**Density and volume per atom across crystals that contain holmium**

The table lists the density and volume per atom of 12 crystals that contain holmium, calculated with PBE in VASP. Mean atomic mass comes from the formula, not from the calculations.

```
crystal  structure  density (g/cm³)  mean atomic mass (u)  volume per atom (Å³)
HoAl3Br       R-3m            3.528                 65.16                  30.7
HoAuF4         P-1            6.453                 72.98                  18.8
HoHgF4       F-43m            9.167                 73.59                  13.3
HoAuCl4      F-43m            6.308                 83.95                  22.1
Ho2O        I4/mmm            7.804                115.29                  24.5
Ho2O      P6_3/mmc            8.682                115.29                  22.1
Ho2O          C2/m            9.581                115.29                  20.0
Ho2Sb2N   P4_2/mnm            5.463                117.48                  35.7
Ho3N        P4/mmm            8.674                127.20                  24.4
Ho4S        P4/mmm            8.039                138.36                  28.6
Ho4S          P3m1            6.016                138.36                  38.2
Ho4S        P6/mmm            6.877                138.36                  33.4
```

Ho4S (P3m1) has the largest volume per atom in the table (38.2 Å³), and HoHgF4 has the smallest (13.3 Å³). Where the volume per atom is larger, the density is mostly lower. One exception: Ho3N has a larger volume per atom than HoAuF4 (24.4 Å³ against 18.8 Å³), while its density is higher (8.674 g/cm³ against 6.453 g/cm³). The mean atomic mass of Ho3N, 127.20 u, exceeds that of HoAuF4, 72.98 u, by enough to outweigh the larger volume per atom of Ho3N. This is why Ho3N is the denser of the two. Another pair runs against the tendency: Ho4S (P4/mmm) has the larger volume per atom (28.6 Å³, against 22.1 Å³ for HoAuCl4) but the higher density (8.039 g/cm³, against 6.308 g/cm³). Despite a larger volume per atom, Ho4S (P4/mmm) has the higher density. Its atoms weigh 138.36 u on average against 83.95 u for HoAuCl4, and since density is mean atomic mass over volume per atom, the heavier atoms explain the result. Averaged over the 3 crystals that contain sulfur, the volume per atom is 33.4 Å³. The remaining crystals average 23.5 Å³.